Calculated band gaps for crystals that contain aluminium

The values of band gaps shown here for 14 crystals that contain aluminium come from PBE calculations carried out in SIESTA. The crystal structures were relaxed beforehand with r2SCAN. Unlike the other columns, the mean atomic mass comes straight from the formula rather than from the calculations. The band gaps here come from PBE, which usually gives smaller values than experiment.

```
crystal      structure  mean atomic mass (u)  band gap (eV)
Y3Sc2AlN6           Cm                 38.97          0.286
ScAlBi2O6       P4/mmm                 58.59          0.827
AlWN2             P3m1                 59.71          0.000
AlGa2Sb2As        P3m1                 80.81          0.000
Cs2AlAuI6       P4/mmm                125.12          0.000
AlIr              Pnma                109.60          0.000
TaAlO4          Cmc2_1                 45.32          3.367
AlAgS2           I-42d                 49.74          2.213
AlMo              Cmmm                 61.47          0.000
AlGa3In2As6         Cm                 76.28          0.306
Al8Sb3As3P2       P3m1                 54.24          0.217
Al2O3             R-3c                 20.39          6.292
TiAlN2          P4/nmm                 25.72          0.000
Al2O3             C2/m                 20.39          4.732
```

Averaged over the 4 entries that contain oxygen, the band gap comes to 3.804 eV, against 0.302 eV for the remaining crystals. A higher mean atomic mass tends to go with a smaller band gap, although not in every case. Comparing AlGa3In2As6 and TiAlN2 shows an exception. The mean atomic mass is higher for AlGa3In2As6 (76.28 u) than for TiAlN2 (25.72 u). The band gap, however, is larger for AlGa3In2As6 (0.306 eV) than for TiAlN2 (0.000 eV).